Computed electron mean free path at 300 K, transverse speed of sound and Young's modulus: crystals that contain nickel

Unnamed-code calculations with r2SCAN give the electron mean free path at 300 K, transverse speed of sound and Young's modulus listed here for 8 crystals that contain nickel. Mean atomic mass is fixed by the formula, so it is not a result of these calculations.

```
crystal    structure  electron mean free path at 300 K (nm)  mean atomic mass (u)  transverse speed of sound (km/s)  Young's modulus (GPa)
TaAlCoNi        P4mm                                   7.69                  81.4                               3.1                  259.9
TaNi3         I4/mmm                                  14.63                  89.3                               2.9                  270.7
NiPtSi2       Pmn2_1                                   9.90                  77.5                               3.0                  217.4
Al3NiPtRh       P4mm                                  16.32                  72.9                               2.8                  188.3
Al3NiPtIr       P4mm                                  17.31                  87.8                               2.7                  211.7
AlNiRh          P3m1                                  10.38                  62.9                               3.3                  230.3
NiS        NiAs type                                   3.16                  45.4                               1.7                   47.1
Al2NiRu      Heusler                                  27.30                  53.4                               3.8                  258.7
```

The transverse speed of sound and the Young's modulus tend to rise together: a higher transverse speed of sound mostly comes with a higher Young's modulus. Compare AlNiRh and TaNi3: the transverse speed of sound is higher for AlNiRh (3.3 km/s, against 2.9 km/s), but the Young's modulus is lower (230.3 GPa, against 270.7 GPa). Of all crystals here, TaNi3 has the highest Young's modulus and NiS the lowest.

These calculations do not show whether all of these crystals can be made. Some exist only on paper.